# Linear thermal expansion coefficient at 300 K, minimum direct gap, elastic constant C13 and lattice parameter c calculated for crystals of space group R-3m that contain chlorine

Using VASP 6.6.1 with PBEsol, we computed the linear thermal expansion coefficient at 300 K, minimum direct gap, elastic constant C13 and lattice parameter c of 8 crystals of space group R-3m that contain chlorine, and the table reports the results.

| crystal | linear thermal expansion at 300 K (×10⁻⁶/K) | minimum direct gap (eV) | C13 (GPa) | c (Å) |
|---|---|---|---|---|
| Ba2SbCl | 27.34 | 0.8 | 17 | 21.942 |
| Ba2NCl | 16.01 | 0.9 | 32 | 22.620 |
| Ba2AsCl | 22.15 | 1.0 | 20 | 22.259 |
| Ba2PCl | 19.83 | 1.0 | 21 | 22.333 |
| Ca2PCl | 22.91 | 1.6 | 22 | 19.966 |
| Sr2NCl | 16.25 | 1.8 | 30 | 20.954 |
| Ca2NCl | 15.61 | 2.2 | 31 | 19.607 |
| Ba2CuClO2 | 11.84 | 2.3 | 34 | 28.122 |

Crystals with a larger linear thermal expansion coefficient at 300 K tend to have a lower elastic constant C13, although the trend is not strict. Ba2NCl runs against this trend. Its linear thermal expansion coefficient at 300 K is larger than that of Ca2NCl (16.01 ×10⁻⁶/K against 15.61 ×10⁻⁶/K), yet its elastic constant C13 is higher (32 GPa against 31 GPa). Among these crystals, Ba2SbCl has the largest linear thermal expansion coefficient at 300 K, 27.34 ×10⁻⁶/K, and Ba2CuClO2 the smallest, 11.84 ×10⁻⁶/K.